Listed here are 10 films with (11-20) faces with their minimum direct gap and ionisation energy, as calculated with vdW-DF-cx in VASP. The structures used here had been relaxed beforehand with r2SCAN, not with the method of the calculations themselves.

```
crystal,crystal structure,film,minimum direct gap (eV),ionisation energy (eV)
Al3Ga2Sb5(11-20),R3m,8.7 Å,1.137,4.83
SrBi2O6(11-20),P-31m,11.1 Å,0.907,7.00
LiBC(11-20),P6_3/mmc,5.5 Å,0.864,4.24
ZnHgTeSe(11-20),P3m1,8.6 Å,1.059,5.52
Cd2SeS(11-20),P3m1,8.4 Å,1.665,6.04
InBiTe2(11-20),R-3m,4.5 Å,0.685,4.55
LiNbO3(11-20),R3c,10.3 Å,3.148,7.04
InP(11-20),wurtzite,10.4 Å,1.233,5.37
AlBSbN(11-20),P3m1,6.8 Å,0.353,4.50
SnPb2Se3(11-20),P-3m1,8.6 Å,0.974,4.49
```

No crystal here exceeds the minimum direct gap of LiNbO3(11-20), which is 3.148 eV, and none falls below that of AlBSbN(11-20), which is 0.353 eV. I see a general tendency for the ionisation energy to be higher in crystals whose minimum direct gap is larger. The tendency does not hold for Al3Ga2Sb5(11-20) and SrBi2O6(11-20): with 1.137 eV the minimum direct gap of Al3Ga2Sb5(11-20) is larger than the 0.907 eV of SrBi2O6(11-20), while the ionisation energy of Al3Ga2Sb5(11-20), 4.83 eV, is lower than that of SrBi2O6(11-20), 7.00 eV.